**Table of formation energy and band gap for crystals of space group P-1 that contain antimony**

The following table covers 7 crystals of space group P-1 that contain antimony and gives their formation energy and band gap as calculated with PBE in GPAW. The mean atomic mass column reflects the formula of each crystal, not a computed value.

| crystal | formation energy (eV/atom) | band gap (eV) | mean atomic mass (u) |
|---|---|---|---|
| CsSb2S4 | -0.55 | 1.5 | 72.10 |
| Cd2CoNiSb8 | 0.00 | 0.0 | 109.71 |
| Sr5Sb3O12 | -2.19 | 0.0 | 49.77 |
| BiSbAs2O10 | -1.04 | 1.1 | 45.76 |
| Sr5Sb2PO12 | -2.13 | 0.0 | 45.23 |
| PdBiSb | -0.24 | 0.0 | 145.72 |
| Bi3SbO7 | -1.30 | 2.2 | 78.24 |

In general, where the formation energy is higher, the mean atomic mass is higher too. The trend fails for CsSb2S4 against Bi3SbO7: CsSb2S4 leads in formation energy (-0.55 eV/atom against -1.30 eV/atom), but its mean atomic mass is lower (72.10 u against 78.24 u). The 4 crystals that contain oxygen have a mean formation energy of -1.67 eV/atom, the others -0.26 eV/atom.